Crystals of space group I-4 that contain oxygen and their calculated density and elastic constant C33

The following data cover 13 crystals of space group I-4 that contain oxygen. For each crystal they give the density and elastic constant C33, calculated with MACE-MPA-0 in MACE 0.3.16.

\begin{tabular}{lrr}
\hline
crystal & density (g/cm³) & C33 (GPa) \\
\hline
AlNO4 & 2.6 & 105 \\
Al4AsP3O16 & 2.2 & 59 \\
HfSi2SnO8 & 6.7 & 255 \\
ScTaGe2O8 & 6.7 & 259 \\
Al4As3PO16 & 2.5 & 52 \\
Hf2SiGeO8 & 7.9 & 312 \\
YScTa2O8 & 7.2 & 200 \\
LaScNb2O8 & 5.3 & 152 \\
ZrHfTiSiO8 & 6.2 & 266 \\
ZrHfGeSnO8 & 7.2 & 288 \\
AgPbBO4 & 6.3 & 60 \\
LaHf2TaO8 & 8.9 & 222 \\
Cd4SiGeO8 & 5.5 & 111 \\
\hline
\end{tabular}

The density ranges from 2.2 g/cm³ for Al4AsP3O16 to 8.9 g/cm³ for LaHf2TaO8. The data show a tendency for the elastic constant C33 and the density to move together. A crystal with a higher elastic constant C33 mostly has a higher density. ZrHfTiSiO8 runs against this tendency when compared with YScTa2O8. Its elastic constant C33 is higher, with 266 GPa as opposed to 200 GPa. Its density, however, is lower, with 6.2 g/cm³ as opposed to 7.2 g/cm³. A mean density of 2.4 g/cm³ is found for the 3 crystals that contain aluminium. The other crystals give a mean of 6.8 g/cm³.